Crystals that contain bismuth and their band gap and volume per atom

The following table contains calculated values: the band gap and volume per atom of 17 crystals that contain bismuth, obtained with rev-vdW-DF2 in VASP 6.6.1.

| crystal | structure | band gap (eV) | volume per atom (Å³) |
|---|---|---|---|
| Bi3SbTe6 | Pm | 0.199 | 34.357 |
| GeBi2Te4 | I-4m2 | 0.000 | 33.504 |
| ScGeBi3Te7 | P3m1 | 0.680 | 32.421 |
| In3Ge2BiTe8 | Pm | 0.000 | 30.630 |
| InGe2BiTe5 | P-3m1 | 0.000 | 30.394 |
| Bi4SeS | P3m1 | 0.000 | 30.177 |
| MnBiTe3 | C2/m | 0.000 | 29.918 |
| Bi6Te3Se2S4 | Cm | 0.861 | 29.562 |
| Bi6Te3SeS5 | Cm | 0.935 | 29.253 |
| In2Bi2Te3S3 | Pm | 0.360 | 28.877 |
| Bi4IN | P3m1 | 0.000 | 28.730 |
| MnBi2Te2Se2 | R3m | 0.526 | 28.722 |
| Bi2Se2S | R-3m | 0.173 | 27.921 |
| BiSb3Se2S4 | Pm | 0.155 | 25.736 |
| WMoBi2I2 | P-6m2 | 0.000 | 25.723 |
| LiBiNF | P3m1 | 1.474 | 16.390 |
| MoBiN3 | P4mm | 0.000 | 14.289 |

The band gap does not follow the volume per atom in any evident way here. Bi6Te3SeS5 and Bi4IN have nearly the same volume per atom (29.253 Å³ and 28.730 Å³) but clearly different band gaps: 0.935 eV and 0.000 eV. Of the crystals in the table, 3 contain nitrogen. Their mean volume per atom is 19.803 Å³, and that of the others 29.800 Å³.